**Computed distance to the site's neighbours, maximum gap near the Fermi level and change in volume per atom across point defects in crystals that contain aluminium**

The table below lists the distance to the site's neighbours, maximum gap near the Fermi level and change in volume per atom of 12 point defects in crystals that contain aluminium, all calculated with PBE+D3(BJ) in CP2K.

```
crystal   crystal structure                                             defect  mean distance to neighbours (Å)  max. gap near the Fermi level (eV)  change in volume (%)
Al2SbP                P-4m2                         Te-doped, cell of 32 atoms                             2.71                                 0.5                 -0.40
AlCuTe2               I-42d                         Hg-doped, cell of 32 atoms                             2.81                                 1.0                  1.15
Al2GaSb3               P3m1                         Si-doped, cell of 24 atoms                             2.44                                 0.7                 -2.26
AlP             zinc blende                         Cd-doped, cell of 32 atoms                             2.52                                 1.6                  1.31
AlInAs2               P-4m2  12.5% Cd, +2.4% biaxial strain in the (001) plane                             2.63                                 0.6                  0.10
CaAlF5                 C2/c                         Pb-doped, cell of 28 atoms                             2.25                                 4.4                  5.66
Al2B3As5                 C2                                           11.1% Ge                             2.43                                 0.9                  3.28
GaAlAs2               P-4m2                         Sn-doped, cell of 32 atoms                             2.67                                 0.8                  2.40
Al2O3                  R-3c                         Ga-doped, cell of 40 atoms                             2.00                                 5.6                  1.04
AlInP2                  R3m                                             25% Sn                             2.62                                 0.3                  3.75
Al4AsP3                 R3m                          S-doped, cell of 32 atoms                             2.43                                 1.4                 -1.31
Al3AsP2                C222                                             25% Se                             2.53                                 1.3                  1.45
```

By and large, the larger the maximum gap near the Fermi level, the smaller the distance to the site's neighbours. Hg-doped AlCuTe2 and AlInP2 with 25% Sn go against this tendency. Hg-doped AlCuTe2 has the larger maximum gap near the Fermi level (1.0 eV against 0.3 eV), yet its distance to the site's neighbours is larger than that of AlInP2 with 25% Sn: 2.81 Å compared with 2.62 Å.